The table lists the calculated densities of states near the Fermi level of 7 crystals of four elements, obtained with LDA in Quantum ESPRESSO 7.5. Structural relaxation preceded the calculations and was done with r2SCAN+rVV10. The mean atomic mass follows directly from the composition and is not a result of the calculations.

```
crystal     structure  mean atomic mass (u)  DOS within 0.2 eV of the Fermi level (states/eV per atom)
Ga2BSbN2         P3m1                  50.0                                                      0.143
GeSnBr2O2        P4mm                  63.9                                                      0.528
Ga2InSbN2        P3m1                  67.3                                                      0.196
AlAgSb2Se5       P3m1                  85.9                                                      0.184
AlAgSb2Te5       P3m1                 112.9                                                      0.206
PtMoTe2Se2         Pm                 117.4                                                      0.686
PtReTe2Se2         Pm                 132.4                                                      0.542
```

Crystals with a higher mean atomic mass generally have a higher density of states near the Fermi level. Although the mean atomic mass of AlAgSb2Se5 is higher than that of GeSnBr2O2 (85.9 u against 63.9 u), its density of states near the Fermi level is lower (0.184 states/eV per atom against 0.528 states/eV per atom). For the 4 crystals that contain antimony, the mean density of states near the Fermi level is 0.182 states/eV per atom, against 0.585 states/eV per atom for the others.